### Effective electron mass, minimum optical phonon frequency and band gap of crystals of space group P-1

I calculated the effective electron mass, minimum optical phonon frequency and band gap of 6 crystals of space group P-1 with PBEsol, using VASP, and collected the results in the following table.

| crystal | electron mass (mₑ) | min. optical phonon at Γ (cm⁻¹) | band gap (eV) |
|---|---|---|---|
| ScTaO4 | 1.46 | 127 | 3.4 |
| TiSiSn2O8 | 1.26 | 66 | 1.8 |
| Fe2SbAsS2 | 1.15 | 115 | 0.5 |
| HfTiSn2O8 | 1.00 | 78 | 2.0 |
| ZrSi2GeO8 | 0.54 | -98 | 2.5 |
| HfSi2GeO8 | 0.47 | 28 | 2.7 |

The effective electron mass ranged from 0.47 mₑ for HfSi2GeO8 to 1.46 mₑ for ScTaO4. I found that a larger effective electron mass usually went together with a higher minimum optical phonon frequency. An exception to this was TiSiSn2O8: its effective electron mass (1.26 mₑ) was larger than that of Fe2SbAsS2 (1.15 mₑ), but its minimum optical phonon frequency (66 cm⁻¹) was lower than that of Fe2SbAsS2 (115 cm⁻¹). A negative entry in the phonon table marked an imaginary frequency. We took this to mean that the structure was not stable as it was set up.